# Calculated mean nearest-neighbour distance and surface energy of films that contain sodium

The table gives the mean nearest-neighbour distance and surface energy calculated for 13 films that contain sodium. The calculations were performed with UPET 0.3.1 at the PET-OMat-S level.

| crystal | crystal structure | film | mean nearest-neighbour distance (Å) | surface energy (J/m²) |
|---|---|---|---|---|
| NaBi(110) | P4/mmm | 9.6 Å | 3.2825 | 0.20 |
| NaHg(001) | Cmcm | 10.7 Å | 3.1872 | 0.24 |
| Na2Te(111) | antifluorite | 8.4 Å | 3.1267 | 0.17 |
| RbNaICl(110) | P4mm | 12.9 Å | 2.9470 | 0.09 |
| NaCl(110) | rock salt | 9.9 Å | 2.7682 | 0.32 |
| Na2Pt(10-10) | P6_3/mmc | 4.2 Å | 2.7558 | 0.37 |
| Na5BrCl4(11-20) | R-3m | 4.0 Å | 2.6646 | 0.25 |
| NaFeAs(100) | P4/nmm | 9.7 Å | 2.5448 | 0.70 |
| Na2CuO2(010) | Immm | 4.5 Å | 2.0720 | 0.51 |
| NaCoO2(11-20) | R-3m | 7.2 Å | 2.0048 | 1.09 |
| NaNiO2(100) | C2/m | 10.0 Å | 2.0021 | 1.06 |
| Na2TaNbO6(11-20) | R-3 | 11.0 Å | 1.9872 | 0.80 |
| NaFeO2(11-20) | R-3m | 6.1 Å | 1.9162 | 1.61 |

The largest mean nearest-neighbour distance in the table is found for NaBi(110) (3.2825 Å), and the smallest for NaFeO2(11-20) (1.9162 Å). A tendency for the mean nearest-neighbour distance to be smaller in crystals whose surface energy is higher can be seen in the table.

An exception is found for NaBi(110) and RbNaICl(110). The surface energy of NaBi(110) is higher (0.20 J/m² against 0.09 J/m²), yet its mean nearest-neighbour distance is larger (3.2825 Å against 2.9470 Å). Likewise, NaCoO2(11-20) has a higher surface energy than Na2TaNbO6(11-20) (1.09 J/m² and 0.80 J/m², respectively), yet the mean nearest-neighbour distance of NaCoO2(11-20) is larger (2.0048 Å compared with 1.9872 Å).